In the following table you will find 9 crystals of space group P-3m1 together with their volume per atom, electronic permittivity and static permittivity. All of these numbers were calculated with PBEsol in VASP 6.6.1.

```
crystal     volume per atom (Å³)  electronic relative permittivity  static relative permittivity
Cs3Br2Cl                   36.86                              3.11                           8.6
KAgBr2                     28.10                              3.86                           8.2
Sr3SeS2                    27.72                              5.06                          11.5
Ba2HN                      21.84                              7.83                          22.6
AlIn2F9                    15.59                              2.06                           6.2
Ba3ZrSn2O9                 14.31                              4.68                          25.7
Ag2PtF6                    12.64                              4.41                          11.8
Al2GaF9                    12.31                              1.98                           5.3
LaScAl2O6                  11.78                              4.22                          21.7
```

Of all the crystals here, Cs3Br2Cl has the largest volume per atom (36.86 Å³), while LaScAl2O6 has the smallest (11.78 Å³). Knowing the volume per atom of a crystal in this table tells me little about its static permittivity.